**Point defects in crystals that contain manganese: gap between filled and empty levels and maximum atomic spin moment**

The table lists the gap between filled and empty levels and maximum atomic spin moment of 10 point defects in crystals that contain manganese. All values were calculated with HSE06 in the unnamed code. The atomic positions and cell shapes were taken from a prior r2SCAN relaxation.

| crystal | crystal structure | defect | gap between filled and empty levels (eV) | max. spin moment of an atom (μB) |
|---|---|---|---|---|
| K2MnS2 | Ibam | 25% As | 0.62 | 4.211 |
| MnNiF6 | R-3 | Mn-on-Ni antisite, cell of 32 atoms | 0.85 | 4.113 |
| Rb2MnS2 | Ibam | Bi-doped, cell of 30 atoms | 1.28 | 4.315 |
| MnIn2O4 | spinel | N-doped, cell of 28 atoms | 1.41 | 4.136 |
| MgMnTeO6 | P312 | O vacancy, cell of 26 atoms | 1.66 | 3.027 |
| MnAlO3 | P-1 | Sn-doped, cell of 30 atoms | 1.86 | 4.012 |
| MnCdSe2 | Cm | Mn-on-Cd antisite, cell of 32 atoms | 2.03 | 4.415 |
| MnS | R-3m | H interstitial, cell of 29 atoms | 2.38 | 4.398 |
| MnCN2 | R-3m | As-doped, cell of 32 atoms | 2.51 | 4.460 |
| La2MgMnO6 | R-3 | Ca-doped, cell of 40 atoms | 3.71 | 2.717 |

Of all crystals listed, Ca-doped La2MgMnO6 has the largest gap between filled and empty levels (3.71 eV). K2MnS2 with 25% As has the smallest gap between filled and empty levels (0.62 eV). Within this set, the maximum atomic spin moment does not follow the gap between filled and empty levels in any evident way.